A survey of crystals of three elements: computed degree of spin polarisation near the Fermi level, mean nearest-neighbour distance and formation energy

For 16 crystals of three elements, the degree of spin polarisation near the Fermi level, mean nearest-neighbour distance and formation energy listed in the table are results of calculations carried out with VASP at the TM level. The mean atomic mass requires no calculation, since it is fixed by the formula of each crystal.

| crystal | degree of spin polarisation (%) | mean atomic mass (u) | mean nearest-neighbour distance (Å) | formation energy (eV/atom) |
|---|---|---|---|---|
| NbAlCo2 (Heusler) | 99.6 | 59.44 | 2.5595 | -0.47 |
| VPb2O4 (I4/mmm) | 96.2 | 75.62 | 2.1196 | -1.74 |
| SmAuO3 (cubic perovskite) | 91.5 | 79.07 | 2.2085 | -1.32 |
| Sr2VO4 (I4/mmm) | 88.1 | 41.45 | 2.1027 | -2.90 |
| Ca2VO4 (I4/mmm) | 86.8 | 27.87 | 2.0157 | -2.90 |
| MnAlCo2 (Heusler) | 86.0 | 49.95 | 2.4392 | -0.40 |
| SmCuO3 (cubic perovskite) | 85.5 | 52.38 | 2.0535 | -1.91 |
| Fe2RuSn (F-43m) | 47.3 | 82.87 | 2.6286 | -0.06 |
| MnAlNi2 (Heusler) | 39.3 | 49.83 | 2.4768 | -0.41 |
| Fe2CoSn (F-43m) | 27.6 | 72.33 | 2.5576 | -0.09 |
| NbCo2Ir (Heusler) | 24.8 | 100.75 | 2.5850 | -0.06 |
| NbCo2Pt (Heusler) | 22.7 | 101.46 | 2.5946 | -0.15 |
| Fe2NiSn (F-43m) | 22.4 | 72.27 | 2.5737 | -0.12 |
| Fe2PtSn (F-43m) | 12.2 | 106.37 | 2.6702 | -0.17 |
| Fe2IrSn (F-43m) | 5.8 | 105.66 | 2.6439 | -0.10 |
| MnAlCu2 (Heusler) | 1.1 | 52.25 | 2.5289 | -0.14 |

On the whole, the degree of spin polarisation near the Fermi level and the formation energy move in opposite directions: where the degree of spin polarisation near the Fermi level is higher, the formation energy is usually lower. A counterexample is provided by Fe2RuSn, whose degree of spin polarisation near the Fermi level is higher than that of Fe2PtSn (47.3 % against 12.2 %) while its formation energy is higher (-0.06 eV/atom against -0.17 eV/atom). The degree of spin polarisation near the Fermi level spans the range from 1.1 % for MnAlCu2 to 99.6 % for NbAlCo2. A mean degree of spin polarisation near the Fermi level of 89.6 % is found for the 5 crystals that contain oxygen, whereas the others reach an average of 35.3 %.